### Calculated maximum atomic spin moment and band gap on the k-point mesh across crystals of space group Cm that contain oxygen

For 7 crystals of space group Cm that contain oxygen, we calculate the maximum atomic spin moment and band gap on the k-point mesh with r2SCAN, running the calculations in VASP, and collect the results in the table below. All calculations start from crystal structures that PBE+U has already relaxed. Gaps under 0.1 eV are given as zero. The mean atomic mass is simple arithmetic on the formula, not an output of the calculations.

| crystal | max. spin moment of an atom (μB) | mean atomic mass (u) | gap on the k-point mesh (eV) |
|---|---|---|---|
| Mn7SbO12 | 3.9 | 35 | 0.00 |
| Cs2V4CrO13 | 1.9 | 36 | 0.49 |
| V2In3Co3O14 | 2.9 | 39 | 0.31 |
| Rb2Co2O3F2 | 2.8 | 42 | 0.50 |
| Li2CoBiO4 | 2.8 | 43 | 0.16 |
| VMn3TlO6 | 4.4 | 47 | 0.00 |
| Nb2NiPb3O9 | 1.7 | 67 | 1.99 |

The table shows an opposing tendency: a larger band gap on the k-point mesh usually goes with a smaller maximum atomic spin moment. With a band gap on the k-point mesh of 0.31 eV, V2In3Co3O14 outranks Li2CoBiO4 at 0.16 eV. Its maximum atomic spin moment, however, comes out larger: 2.9 μB for V2In3Co3O14 against 2.8 μB for Li2CoBiO4. The largest maximum atomic spin moment belongs to VMn3TlO6 (4.4 μB) and the smallest to Nb2NiPb3O9 (1.7 μB).

Such calculations cannot tell whether all of these crystals can be made. A few of them exist only on paper.